# Crystals that contain lanthanum and their shear modulus, Poisson's ratio, transverse speed of sound and mean nearest-neighbour distance

The following table holds calculated shear modulus, Poisson's ratio, transverse speed of sound and mean nearest-neighbour distance for 13 crystals that contain lanthanum. UPET was used with PET-MAD-S 1.6 for all of them.

| crystal | structure | shear modulus (GPa) | Poisson's ratio | transverse speed of sound (km/s) | mean nearest-neighbour distance (Å) |
|---|---|---|---|---|---|
| LaWB4 | Cmmm | 158.46 | 0.164 | 4.227 | 2.06 |
| LaAs | rock salt | 44.78 | 0.206 | 2.709 | 3.08 |
| KLaTe2 | R-3m | 15.77 | 0.237 | 1.850 | 3.32 |
| Cs2LaYZn2Te6 | C2/m | 11.16 | 0.250 | 1.485 | 2.95 |
| SrLaBi | Imm2 | 23.03 | 0.252 | 1.851 | 3.37 |
| La2TiMoN4 | P-6m2 | 107.31 | 0.260 | 3.734 | 2.27 |
| LaS | rock salt | 44.22 | 0.293 | 2.824 | 2.95 |
| La2TaNbS8 | C2 | 27.46 | 0.325 | 2.405 | 2.45 |
| LaYMgOs | F-43m | 20.25 | 0.351 | 1.610 | 3.13 |
| LaSc2S4Cl | P4/mmm | 16.43 | 0.367 | 2.415 | 2.56 |
| LaCdHg2 | Heusler | 18.23 | 0.371 | 1.291 | 3.18 |
| LaTlHg2 | Heusler | 9.41 | 0.413 | 0.891 | 3.24 |
| LaSc2S4I | P4/mmm | 8.29 | 0.422 | 1.600 | 2.62 |

Crystals with a higher shear modulus mostly have a higher transverse speed of sound as well. Compare SrLaBi with LaSc2S4Cl. SrLaBi has a shear modulus of 23.03 GPa, LaSc2S4Cl one of 16.43 GPa. Still, SrLaBi has a lower transverse speed of sound, with 1.851 km/s against 2.415 km/s. LaWB4 has the highest transverse speed of sound, with 4.227 km/s. LaTlHg2 has the lowest, with 0.891 km/s.